We calculated the effective hole masses of 9 crystals that contain silicon. The method was PBE+D3. The program was SIESTA. The results are collected in the table below. The structures used here were not relaxed with the same method. They were relaxed beforehand with PBE. One column is different from the others. The mean atomic mass comes from the formula, not from the calculations.

```
crystal    structure  mean atomic mass (u)  hole mass (mₑ)
ZnAl6SiN8         Pm                    23             1.2
ZnSiS3           R3c                    38             0.6
SiC             P3m1                    20             0.6
Si2GeN4       P2_1/m                    26             1.1
SiC           P6_3mc                    20             0.6
SnSiO4       P-42_1m                    35             1.6
Li8SiGeO8       Amm2                    16             2.9
Si3SnO8         Imm2                    28             1.4
Si5GeN8           Pm                    23             1.1
```

Take the 3 crystals that contain oxygen. Their effective hole mass averages 2.0 mₑ. The other crystals average 0.9 mₑ. Sorting the crystals by effective hole mass does not sort them by mean atomic mass. No clear link between the two appears here.